## Results for antimony vacancies: maximum shift of a host atom and outward shift of the neighbours

For 18 antimony vacancies, the table gives the maximum shift of a host atom and outward shift of the neighbours as calculated with PBEsol in the unnamed plane-wave code.

| crystal | crystal structure | defect | max. shift of a host atom (Å) | mean outward shift of neighbours (Å) |
|---|---|---|---|---|
| YPtSb | half-Heusler | Sb vacancy, cell of 23 atoms | 0.122 | 0.122 |
| K2NbSbO6 | Pmm2 | Sb vacancy, cell of 39 atoms | 0.138 | 0.102 |
| NiSb2 | Pnnm | Sb vacancy, cell of 23 atoms | 0.223 | 0.057 |
| In4SbAs2P | Cmmm | Sb vacancy, cell of 31 atoms | 0.115 | 0.027 |
| CaSb2 | Cmcm | Sb vacancy (8-fold site), cell of 23 atoms | 0.156 | 0.010 |
| Zr2Sb | I4/mmm | Sb vacancy, cell of 29 atoms | 0.105 | -0.023 |
| Th2SbN2 | I4/mmm | Sb vacancy, −2% biaxial strain in the (001) plane, cell of 24 atoms | 0.109 | -0.025 |
| InAu3BiSb | P2_1/m | Sb vacancy, cell of 23 atoms | 1.085 | -0.041 |
| GeSnSb4Te8 | P-1 | Sb vacancy (site 1 of 2), cell of 27 atoms | 0.280 | -0.143 |
| Cu3SbSe4 | Pmn2_1 | Sb vacancy, cell of 31 atoms | 0.202 | -0.152 |
| ZnSnSbAs | R3m | Sb vacancy, cell of 27 atoms | 0.493 | -0.242 |
| AlSb | I-4m2 | Sb vacancy, +1.6% biaxial strain in the (001) plane, cell of 53 atoms | 0.273 | -0.257 |
| Al3Ga4InSb6As2 | Pm | Sb vacancy (site 6 of 6), cell of 31 atoms | 0.772 | -0.260 |
| AlInSbAs | P3m1 | Sb vacancy, cell of 35 atoms | 0.932 | -0.265 |
| AlGa4InSb6 | R3 | Sb vacancy (next to 4 Ga), cell of 23 atoms | 0.858 | -0.295 |
| Al5GaSb6 | Cm | Sb vacancy (site 4 of 6), cell of 35 atoms | 0.862 | -0.416 |
| Al2Ga2In3Sb7 | R3m | Sb vacancy (site 5 of 7), cell of 41 atoms | 0.645 | -0.578 |
| Ga3In2Sb5 | R3m | Sb vacancy (site 1 of 5), cell of 29 atoms | 0.800 | -0.581 |

As a tendency, the outward shift of the neighbours is smaller in those crystals whose maximum shift of a host atom is larger. Compare the Sb vacancy in InAu3BiSb and the Sb vacancy in Al2Ga2In3Sb7: the first has the larger maximum shift of a host atom, 1.085 Å against 0.645 Å, but its outward shift of the neighbours is larger, -0.041 Å against -0.578 Å. The outward shift of the neighbours ranges from -0.581 Å for the Sb vacancy in Ga3In2Sb5 to 0.122 Å for the Sb vacancy in YPtSb.